The table below covers 6 crystals of space group P2_1. The band gaps in it were calculated with HSEsol, using VASP. Just so it's clear, the relaxation of the structures was done earlier, with PBEsol. Unlike the other values, the mean atomic mass doesn't come from a calculation. The formula fixes it.

```
crystal	band gap (eV)	mean atomic mass (u)
SiGeN2O	5.4	28.95
Na3PSe2S2	2.4	40.25
SiGe	1.3	50.36
SiGe5	1.1	65.21
TiGeN2O	3.9	32.90
HfTiO4	4.0	48.39
```

The band gap spans from 1.1 eV for SiGe5 up to 5.4 eV for SiGeN2O. There's a tendency here in the other direction. Where the mean atomic mass is higher, the band gap is usually smaller. Against the trend, HfTiO4 has a higher mean atomic mass than Na3PSe2S2, 48.39 u against 40.25 u, and a band gap that is larger, 4.0 eV against 2.4 eV. Averaged over the 3 crystals that contain oxygen, the band gap is 4.4 eV, while the others come to 1.6 eV.

Calculations of this kind do not show whether all of these crystals can be made, and some of them exist only on paper.